Point defects in crystals that contain molybdenum: maximum gap near the Fermi level and change in volume per atom

For 11 point defects in crystals that contain molybdenum, the maximum gap near the Fermi level and change in volume per atom given below were calculated with r2SCAN+D3(BJ) using VASP 6.6.1.

```
crystal     crystal structure                      defect  max. gap near the Fermi level (eV)  change in volume (%)
W2Mo2Se3S5               P3m1  Br-doped, cell of 36 atoms                                 0.4                 0.000
Mo4SeS7                  P3m1                    4.76% As                                 0.5                -0.334
MoSe2                P6_3/mmc  Re-doped, cell of 24 atoms                                 0.7                -0.430
WMoSe2S2                   Pm                     12.5% P                                 0.3                -0.512
W3MoSe4S4                  Pm   P-doped, cell of 24 atoms                                 0.4                -0.570
Mo2SeS3                P2_1/m  Cl-doped, cell of 24 atoms                                 0.6                -0.578
MoSeS                   P-6m2                     12.5% P                                 0.5                -0.926
MoS2                 P6_3/mmc   V-doped, cell of 24 atoms                                 0.6                -1.178
WMoS4                     R3m   P-doped, cell of 24 atoms                                 0.7                -1.296
Mo2TeSe3                P-6m2  Cl-doped, cell of 36 atoms                                 0.6                -1.374
Mo2TeSeS2                P3m1   P-doped, cell of 24 atoms                                 0.3                -1.540
```

The maximum gap near the Fermi level of these crystals shows no clear dependence on their change in volume per atom. The change in volume per atom of P-doped W3MoSe4S4 (-0.570 %) is close to that of Cl-doped Mo2SeS3 (-0.578 %), while the maximum gap near the Fermi level is 0.4 eV and 0.6 eV respectively. P-doped Mo2TeSeS2 has the smallest change in volume per atom (-1.540 %), and Br-doped W2Mo2Se3S5 the largest (0.000 %).